Below are the volume per atom, formation energy and maximum zone-centre phonon frequency without LO shift of 7 crystals of three elements. They were calculated with PBE. The program was the unnamed code.

| crystal | volume per atom (Å³) | formation energy (eV/atom) | max. phonon at Γ, no LO shift (cm⁻¹) |
|---|---|---|---|
| ScGa3O6 (Cm) | 11.1 | -2.17 | 708 |
| WSiO5 (I4mm) | 15.0 | -2.18 | 1062 |
| Al6CuPt2 (I4/mmm) | 17.1 | -0.66 | 302 |
| RbYAg8 (C2/m) | 23.4 | 0.02 | 158 |
| BaSrGa4 (Pmmm) | 28.0 | -0.49 | 207 |
| Al2BiAs (P3m1) | 28.1 | -0.13 | 338 |
| Ga4Sb3As (Amm2) | 28.4 | -0.19 | 220 |

Crystals with a higher formation energy mostly have a lower maximum zone-centre phonon frequency without LO shift. Compare Al2BiAs with BaSrGa4. The formation energy is higher for Al2BiAs (-0.13 eV/atom against -0.49 eV/atom). The maximum zone-centre phonon frequency without LO shift is higher for Al2BiAs (338 cm⁻¹ against 207 cm⁻¹). This runs against the tendency. No crystal in the table has a maximum zone-centre phonon frequency without LO shift above that of WSiO5, which is 1062 cm⁻¹. None has a maximum zone-centre phonon frequency without LO shift below that of RbYAg8, which is 158 cm⁻¹.